Crystals that contain barium and their calculated band gaps

Below are calculated values of the band gaps for 8 crystals that contain barium, obtained with HSE12 in VASP. Before the calculations, the structures were relaxed with a different method, HSE06. The mean atomic mass is not a result of the calculations but follows directly from the formula.

| crystal | structure | band gap (eV) | mean atomic mass (u) |
|---|---|---|---|
| Ba2TlRuO6 | Fm-3m | 2.0 | 67.6 |
| Ba2AlRuO6 | Fm-3m | 2.4 | 49.9 |
| Ba2LuRuO6 | Fm-3m | 2.7 | 64.7 |
| BaCu2O2 | I4_1/amd | 3.1 | 59.3 |
| BaTi2PbO6 | Pmm2 | 3.7 | 53.6 |
| BaSrTi2O6 | Pmm2 | 4.1 | 41.7 |
| BaCaTi2O6 | Pmm2 | 4.2 | 36.9 |
| BaMgF4 | Cmc2_1 | 9.8 | 39.6 |

- The band gap is largest for BaMgF4 (9.8 eV) and smallest for Ba2TlRuO6 (2.0 eV).
- There is a general tendency for the band gap to be smaller where the mean atomic mass is higher.
- BaCu2O2 and Ba2AlRuO6 run against this tendency. Although the mean atomic mass of BaCu2O2 is higher, 59.3 u as against 49.9 u, its band gap (3.1 eV) is larger than that of Ba2AlRuO6 (2.4 eV).
- The mean band gap is 2.4 eV among the 3 crystals that contain ruthenium and 5.0 eV among those that do not.